## Density of states near the Fermi level and change in volume per atom of arsenic-doped crystals

Consider the 12 arsenic-doped crystals in the table below, whose density of states near the Fermi level and change in volume per atom have been obtained from PBEsol calculations run in the unnamed plane-wave code.

```
crystal,crystal structure,defect,DOS within 0.4 eV of the Fermi level (states/eV per atom),change in volume (%)
Si11Pb,P3m1,"As-doped, cell of 48 atoms",0.15,0.09
TiWPC,R3m,"As-doped, cell of 28 atoms",0.50,0.81
Ir3S8,R-3,"As-doped, cell of 33 atoms",0.24,0.10
PtSe,P4_2/mmc,"As-doped, cell of 32 atoms",0.42,-0.19
Ti3C2F,P-4m2,"As-doped, cell of 24 atoms",0.67,4.25
NiSi,P2_13,"As-doped, cell of 32 atoms",0.36,1.49
BeCu2GeSe4,I-42m,"As-doped, cell of 32 atoms",0.25,-0.25
Ti3CN2,C2/m,"As-doped, cell of 36 atoms",0.35,4.12
Nb3Si,Pm-3n,"As-doped, cell of 32 atoms",1.04,0.21
Si2GeC,P3m1,"As-doped, cell of 36 atoms",0.24,0.11
CoSi2,fluorite,"As-doped, cell of 24 atoms",0.24,4.45
Ti3Co3SiGe2,P-6,"As-doped, cell of 27 atoms",0.77,-0.18
```

No clear connection between the density of states near the Fermi level and the change in volume per atom can be read from these values. Among the crystals, 3 contain germanium. Their mean change in volume per atom is −0.11 %, against 1.70 % for the others. Of all the crystals in the table, As-doped CoSi2 has the largest change in volume per atom, 4.45 %, and As-doped BeCu2GeSe4 the smallest, −0.25 %.